## Computed refractive index, static permittivity and lattice parameter a of crystals of space group P-6m2 that contain fluorine

All 6 crystals of space group P-6m2 that contain fluorine in the table were calculated in the unnamed code with r2SCAN, and the refractive index, static permittivity and lattice parameter a given are the resulting values.

```
crystal   long-wavelength refractive index  static relative permittivity   a (Å)
La2HS2F                               2.43                            17  4.1270
La2HSeSF                              2.49                            17  4.1550
La2HSe2F                              2.54                            16  4.1823
KCdCO3F                               1.62                            10  5.0439
KCaCO3F                               1.53                             7  5.0795
KSrCO3F                               1.50                            11  5.2466
```

Of all the entries, KSrCO3F comes out with the largest lattice parameter a (5.2466 Å) and La2HS2F with the smallest lattice parameter a (4.1270 Å). There is a general tendency here: where the static permittivity is higher, the lattice parameter a is usually smaller. This does not hold for KSrCO3F and KCdCO3F. The static permittivity of KSrCO3F is higher (11 against 10), but its lattice parameter a of 5.2466 Å is larger than the 5.0439 Å of KCdCO3F. Of the crystals in the table, 3 contain potassium. Their mean lattice parameter a is 5.1233 Å, while that of the others is 4.1548 Å. It should be kept in mind that this sort of calculation does not establish whether the crystals can be made, and some are purely hypothetical.